This table covers 10 point defects in crystals that contain antimony. For each crystal it gives the maximum gap near the Fermi level and change in volume per atom. The values come from calculations with LDA in SIESTA 5.4.2.

| crystal | crystal structure | defect | max. gap near the Fermi level (eV) | change in volume (%) |
|---|---|---|---|---|
| GeSb2Te4 | R3m | Se-doped, cell of 28 atoms | 0.204 | -0.901 |
| GeSb2Se4 | R3m | S-doped, cell of 28 atoms | 0.209 | -0.733 |
| Sc2GeSb2Se7 | P-3m1 | 14.3% I | 0.242 | 3.034 |
| Ag3SbS3 | R3c | N-doped, cell of 28 atoms | 0.248 | -3.116 |
| MgTiNi2Sb2 | I-42d | 25% Te | 0.443 | 0.646 |
| GaAlSb2 | R3m | 14.3% Zn | 0.480 | -0.507 |
| Ge2Sb2Te5 | P-3m1 | 20% Cl | 0.514 | -2.601 |
| InAlSb2 | P3m1 | 25% Zn | 0.552 | -3.135 |
| YBi2SbS6 | Cm | 8.33% Br | 0.729 | 2.823 |
| Ba2AlSbO6 | Fm-3m | Cd-doped, cell of 40 atoms | 1.345 | 4.431 |

In this table the maximum gap near the Fermi level and the change in volume per atom show no clear relation.